## Results for crystals that contain gallium: density and mean nearest-neighbour distance

The values in this table come from MACE-MPA-0+D3(BJ) calculations in MACE 0.3.16 and cover the density and mean nearest-neighbour distance of 12 crystals that contain gallium.

```
crystal         structure  density (g/cm³)  mean nearest-neighbour distance (Å)
GaTlSeS              P3m1            6.090                                 2.54
Ga2In3As5              Cm            5.410                                 2.52
GaIn2P3              P3m1            4.508                                 2.46
Al2Ga6Te3Se3S2         Pm            4.655                                 2.46
Al3GaIn4As2P6          Pm            4.178                                 2.44
Ga8As5P3               P2            4.876                                 2.40
Al2GaAs2P            Imm2            3.848                                 2.39
Ga3AsP2              Imm2            4.546                                 2.37
SrYGaO4              I4mm            5.811                                 2.07
GaAl3N4              R-3m            5.080                                 2.03
MnGa2O4            spinel            5.514                                 2.03
Zn2Al2GaInO8         C2/m            5.512                                 1.96
```

Across these crystals, knowing the mean nearest-neighbour distance tells little about the density.